### Band gap and electron affinity, computed for films that contain oxygen

The table below lists band gap and electron affinity for 10 films that contain oxygen, all calculated with PBE in SIESTA. Structural relaxation preceded these calculations and was done with PBEsol.

| crystal | crystal structure | film | band gap (eV) | electron affinity (eV) |
|---|---|---|---|---|
| SiGeO4(100) | Pmn2_1 | 4.2 Å | 0.30 | 6.85 |
| Mg2ZnO3(10-10) | P-3m1 | 5.2 Å | 1.42 | 4.12 |
| ZnSnO3(001) | C2/m | 7.5 Å | 1.83 | 5.70 |
| MgGeO3(100) | – | 11 Å, O at the surface | 1.91 | 4.56 |
| HfTiO4(001) | P2_1 | 15.2 Å | 2.74 | 1.19 |
| Ba2LaNbO6(010) | C2/m | 12.1 Å | 2.95 | 1.75 |
| ZrO2(100) | P4_2/nmc | 9.0 Å | 3.01 | 1.99 |
| Al2O3(001) | C2/m | 5.5 Å | 3.11 | 3.53 |
| ScAlO3(11-20) | R3c | 7.6 Å | 3.74 | 2.72 |
| La2O3(0001) | P-3m1 | 6.0 Å | 4.11 | 1.30 |

Of the crystals listed, La2O3(0001) has the largest band gap, 4.11 eV, and SiGeO4(100) the smallest, 0.30 eV. Crystals with a larger electron affinity tend to have a smaller band gap. ScAlO3(11-20) runs against this tendency: its electron affinity of 2.72 eV is larger than that of HfTiO4(001) (1.19 eV), yet its band gap, 3.74 eV, is larger than the 2.74 eV of HfTiO4(001).